Using VASP and r2SCAN, we obtained the electron affinity, ionisation energy, minimum direct gap and mean nearest-neighbour distance of 10 films that contain gold, listed in the table that follows.

```
crystal,crystal structure,film,electron affinity (eV),ionisation energy (eV),minimum direct gap (eV),mean nearest-neighbour distance (Å)
AuTeI(001),P2_1/c,7.1 Å,4.70,6.25,1.625,2.63
YAuSn(110),half-Heusler,4.7 Å,3.46,3.88,0.484,2.79
Ca2AuN(110),Cmcm,6.8 Å,2.26,2.53,0.511,2.41
Ca2AuBi(110),Heusler,10.6 Å,3.04,3.35,0.551,3.14
CsAuO(100),Cmcm,5.8 Å,0.86,2.73,1.866,2.28
CsAuBr3(100),I4/mmm,11.5 Å,5.36,6.45,1.122,2.73
YAuO2(10-10),P6_3/mmc,12.2 Å,2.62,5.63,3.027,2.07
RbAuI3(100),C2/m,17.6 Å,4.55,5.35,0.865,2.86
Au4IN(100),I-4m2,7.2 Å,3.69,4.64,1.368,2.17
Au2O3(010),Fdd2,9.6 Å,6.31,6.72,0.480,1.98
```

Crystals with a larger electron affinity mostly show a higher ionisation energy too, although not every pair need follow this. YAuSn(110) and YAuO2(10-10) run against this pattern. YAuSn(110) has the larger electron affinity (3.46 eV vs. 2.62 eV), and still its ionisation energy, 3.88 eV, is lower than the 5.63 eV found for YAuO2(10-10). The electron affinity is largest for Au2O3(010) (6.31 eV) and smallest for CsAuO(100) (0.86 eV).